## Effective hole mass and band gap for a set of crystals of three elements

The table below lists the calculated effective hole mass and band gap of 10 crystals of three elements, obtained with mBJ in VASP. The crystal structures used here had previously been relaxed with r2SCAN. Mean atomic masses need no calculation of this kind, since they follow from the formula.

```
crystal      structure  hole mass (mₑ)  mean atomic mass (u)  band gap (eV)
YAl2N3            C2/c           0.655                 30.82           2.55
Ta2Pb3O8            C2           1.570                 85.50           4.07
Al3As2P         Cmc2_1           0.420                 43.63           2.47
ZnPbS2            P3m1           0.746                 84.17           1.64
Zn5HgSe6            Pm           0.453                 83.44           1.90
ZrGe3O8           C2/m           1.924                 36.43           3.76
Nb2Pb3O8            C2           1.323                 71.95           3.88
Zn7SeS6           Imm2           0.619                 52.07           3.34
Al6As5P             Pm           0.328                 47.29           2.09
ScPdP     half-Heusler           0.233                 60.78           0.67
```

Next, set effective hole mass against band gap. On the whole, the crystals with a larger effective hole mass are those with a larger band gap. Compare ZnPbS2 with Al3As2P. With 0.746 mₑ against 0.420 mₑ, ZnPbS2 has the larger effective hole mass, and still its band gap is smaller: 1.64 eV against 2.47 eV.